For this table we took 10 crystals of three elements and ran PBEsol+D3(BJ) calculations in SIESTA to get their minimum direct gaps. We did not relax the structures in these runs. That had been done beforehand with HSE06. Mean atomic mass was taken straight from the formula rather than from the calculations.

```
crystal          mean atomic mass (u)  minimum direct gap (eV)
InCuTe2 (I-42d)                108.39                     0.15
Sr5TeSe4 (I4/m)                 88.16                     2.70
KTlO (C2/m)                     86.49                     1.62
In4AsP3 (R3m)                   78.39                     0.28
ZnSiAs2 (I-42d)                 60.83                     1.19
ZnSnO3 (R3c)                    46.42                     1.36
LaAlO3 (R-3c)                   42.78                     3.95
Si3Sn3N8 (Pm)                   39.46                     1.78
GeSiC2 (P3m1)                   31.18                     3.18
AlB2N3 (P-4m2)                  15.10                     3.25
```

When we lined up mean atomic mass against minimum direct gap, the crystals with a higher mean atomic mass mostly had a smaller minimum direct gap, though not in every case. An exception we marked was Sr5TeSe4. Its mean atomic mass of 88.16 u was higher than the 60.83 u of ZnSiAs2, but its minimum direct gap of 2.70 eV came out larger than the 1.19 eV of ZnSiAs2.